Net spin moment per atom and degree of spin polarisation near the Fermi level across crystals of space group Fmmm

I ran PBE calculations in SIESTA 5.4.2 for 11 crystals of space group Fmmm. The table gives their net spin moment per atom and degree of spin polarisation near the Fermi level. I took structures that had already been relaxed with PBEsol. The mean atomic mass is simply taken from the composition.

```
crystal    net moment per atom (μB)  degree of spin polarisation (%)  mean atomic mass (u)
VMnB                          0.166                              0.9                  38.9
MnGa2Hg2                      0.247                             61.5                 119.1
NbMnB                         0.332                             16.0                  52.9
FeNiB                         0.622                             13.5                  41.8
FeCoB                         0.975                             21.3                  41.9
Fe2Co3Pt3                     1.494                             59.6                 109.2
Fe2Co3Ni3                     1.494                             63.5                  58.1
Fe2Co3Pd3                     1.496                             68.9                  76.0
FeNi                          1.602                             59.4                  57.3
MnFe2                         1.686                             47.9                  55.5
MnFe2Co2                      2.050                              9.4                  56.9
```

Crystals with a higher mean atomic mass mostly have a higher degree of spin polarisation near the Fermi level as well. It is a tendency, not a strict rule. Against this, MnFe2Co2 has a higher mean atomic mass than FeCoB (56.9 u against 41.9 u). Its degree of spin polarisation near the Fermi level, 9.4 %, is lower than that of FeCoB, 21.3 %. The degree of spin polarisation near the Fermi level ranges from 0.9 % for VMnB to 68.9 % for Fe2Co3Pd3.